# Density, band gap and volume per atom of crystals that contain rubidium

For 8 crystals that contain rubidium, the table gives the density, band gap and volume per atom as calculated with LDA in SIESTA 5.4.2.

```
crystal,structure,density (g/cm³),band gap (eV),volume per atom (Å³)
Rb2TaNbO6,Fm-3m,7.040,1.62,12.8
RbNbO3,Amm2,5.816,1.68,12.9
CsRbW4N12,F-43m,6.370,0.00,16.2
Cs2RbTaO8,I-42m,5.485,3.20,16.7
Cs2RbTaS8,I-42m,4.092,0.74,26.7
Cs2RbTaSe8,I-42m,5.226,0.51,30.8
RbNaPb2Cl6,P4/mmm,3.595,1.64,34.0
RbBaInP2,P-4m2,3.556,0.00,37.3
```

- Of all entries, Rb2TaNbO6 has the highest density (7.040 g/cm³) and RbBaInP2 the lowest density (3.556 g/cm³).
- Density and volume per atom mostly run opposite: a higher density usually comes with a smaller volume per atom.
- CsRbW4N12 goes against this: its density is higher than that of RbNbO3 (6.370 g/cm³ against 5.816 g/cm³), yet its volume per atom is larger (16.2 Å³ against 12.9 Å³).
- The higher density of CsRbW4N12 comes from its heavier atoms: the mean atomic mass is 62.32 u, against 45.27 u for RbNbO3. This outweighs its larger volume per atom.